**Calculated maximum shift of a host atom and outward shift of the neighbours for point defects in crystals that contain gallium**

The table lists the maximum shift of a host atom and outward shift of the neighbours of 9 point defects in crystals that contain gallium, calculated with MACE-MPA-0 in MACE.

```
crystal,crystal structure,defect,max. shift of a host atom (Å),mean outward shift of neighbours (Å)
GaP,zinc blende,"P vacancy, cell of 31 atoms",0.42,-0.42
Ga2InAs2N,P3m1,"As vacancy (next to 4 Ga), cell of 23 atoms",0.68,-0.29
AlGaIn2P4,Pmm2,"Al vacancy, cell of 31 atoms",0.11,-0.09
Li2Ga2SiGe,P-4m2,"Ga-on-Si antisite, cell of 24 atoms",0.04,0.03
Zn2GaCuSe4,I-42m,"Ga-on-Cu antisite, cell of 32 atoms",0.11,0.09
Al3Ga2P5,Cm,"P vacancy (site 1 of 5), cell of 29 atoms",0.42,-0.36
Al5Ga3Te4Se4,–,"Al-on-Ga antisite (next to 1 Al and 3 Se), sheet, cell of 32 atoms",0.07,-0.02
GaAlN2,R-3m,"Al-on-Ga antisite, cell of 28 atoms",0.04,-0.04
Al2GaIn2As5,R3m,"As vacancy (next to 3 Ga and 1 In), cell of 29 atoms",1.09,-0.36
```

There is a tendency for the maximum shift of a host atom to be smaller when the outward shift of the neighbours is larger. The tendency does not hold for the Ga-on-Cu antisite in Zn2GaCuSe4 and the Al-on-Ga antisite in GaAlN2. Although the Ga-on-Cu antisite in Zn2GaCuSe4 has a larger outward shift of the neighbours (0.09 Å against -0.04 Å), its maximum shift of a host atom of 0.11 Å is larger than the 0.04 Å of the Al-on-Ga antisite in GaAlN2. Averaged over the 3 crystals that contain indium, the maximum shift of a host atom is 0.63 Å. For the rest it is 0.18 Å.